**The density, formation energy and bulk modulus of crystals of space group Pmmm**

The table brings together 13 crystals of space group Pmmm and their density, formation energy and bulk modulus, every figure the result of a calculation with PET-OMAD-S, run in UPET.

| crystal | density (g/cm³) | formation energy (eV/atom) | bulk modulus (GPa) |
|---|---|---|---|
| Hf3Ti5N8 | 9.0 | −1.93 | 260 |
| Sc2ZrAs2Se2 | 5.3 | −1.29 | 86 |
| SrCaSbI | 4.5 | −1.29 | 32 |
| ScTaB4 | 8.1 | −0.92 | 222 |
| LiLaGeP2 | 5.0 | −0.75 | 62 |
| YTaB4 | 8.5 | −0.74 | 217 |
| Pt10Si2SnPb | 17.4 | −0.47 | 203 |
| ZrTaSi2 | 8.3 | −0.43 | 154 |
| Pb8Te7S | 8.2 | −0.38 | 48 |
| Sn8Te7S | 6.5 | −0.30 | 50 |
| TiNbAl12W2 | 5.7 | −0.28 | 127 |
| Ge8Te7S | 6.3 | −0.10 | 59 |
| NbWMo6 | 11.3 | −0.04 | 250 |

A higher bulk modulus tends to go with a higher density in this table. The comparison of Sc2ZrAs2Se2 with Pb8Te7S goes against the trend. With 86 GPa to 48 GPa, Sc2ZrAs2Se2 has the higher bulk modulus, but with 5.3 g/cm³ to 8.2 g/cm³, its density is the lower of the two.